Calculations with WC in SIESTA were performed for 7 crystals with the wurtzite structure, and the resulting Poisson's ratio, elastic constant C33, lattice parameter c and longitudinal speed of sound are collected in the table below.

```json
[
  {"crystal": "InSb", "Poisson's ratio": 0.3027, "C33 (GPa)": 83.5, "c (Å)": 7.603, "longitudinal speed of sound (km/s)": 3.52},
  {"crystal": "InP", "Poisson's ratio": 0.2921, "C33 (GPa)": 127.8, "c (Å)": 6.857, "longitudinal speed of sound (km/s)": 4.79},
  {"crystal": "CdS", "Poisson's ratio": 0.3885, "C33 (GPa)": 105.2, "c (Å)": 6.682, "longitudinal speed of sound (km/s)": 4.33},
  {"crystal": "AlSb", "Poisson's ratio": 0.2763, "C33 (GPa)": 112.2, "c (Å)": 7.185, "longitudinal speed of sound (km/s)": 4.72},
  {"crystal": "GaSb", "Poisson's ratio": 0.2550, "C33 (GPa)": 107.0, "c (Å)": 7.138, "longitudinal speed of sound (km/s)": 4.05},
  {"crystal": "SiC", "Poisson's ratio": 0.1707, "C33 (GPa)": 544.6, "c (Å)": 5.072, "longitudinal speed of sound (km/s)": 12.11},
  {"crystal": "MgTe", "Poisson's ratio": 0.3678, "C33 (GPa)": 57.1, "c (Å)": 7.409, "longitudinal speed of sound (km/s)": 3.71}
]
```

The elastic constant C33 ranges from 57.1 GPa for MgTe to 544.6 GPa for SiC. A higher elastic constant C33 tends to go with a higher longitudinal speed of sound in this table. This does not hold for InSb and MgTe. The elastic constant C33 of InSb is higher (83.5 GPa against 57.1 GPa), but its longitudinal speed of sound is lower (3.52 km/s against 3.71 km/s). Along AlSb 112.2 GPa, GaSb 107.0 GPa, InSb 83.5 GPa, where only one element moves down its group, each step is accompanied by a fall in the elastic constant C33.